# Computed values for crystals of space group R-3: band gaps

The table covers 19 crystals of space group R-3. Its columns give the band gaps, as calculated with SCAN in VASP 6.6.1. Before the calculations, all structures were relaxed with PBEsol. The mean atomic mass is not a calculated result. It follows from the chemical formula. Not every crystal listed here is known to be possible to make. Calculations of this kind cannot decide this, and some of the crystals exist only on paper.

```
crystal    band gap (eV)  mean atomic mass (u)
TlAgGe2O6            0.7                 55.35
Sc3GaO6              4.9                 30.06
ZnSiO3               4.6                 28.29
Na2TaNbO6            2.7                 41.58
CdGeO3               2.1                 46.61
Ir3RuSe8             0.0                109.12
MgSnO3               3.3                 38.20
Al3GaO6              5.6                 24.67
LiMnPO4              2.8                 22.41
BaTiB2O6             3.0                 30.28
SnPb6S7              0.3                113.31
MgCdC2O6             4.4                 25.67
CaMgC2O6             5.8                 18.44
Li8SnO6              4.7                 18.01
TaNbAg2O6            1.7                 58.56
InAgGe2O6            1.4                 46.39
Na2MoSnO6            2.7                 35.66
La2TiInO6            0.6                 53.65
TiAlO3               0.0                 24.57
```

The table shows a tendency. The larger the band gap, the lower the mean atomic mass, in most cases. Na2TaNbO6 and TiAlO3 are an exception. Na2TaNbO6 has the larger band gap (2.7 eV against 0.0 eV). Yet its mean atomic mass is higher, at 41.58 u against 24.57 u. The table holds 3 crystals that contain magnesium. The mean band gap is 4.5 eV for these and 2.4 eV for the rest.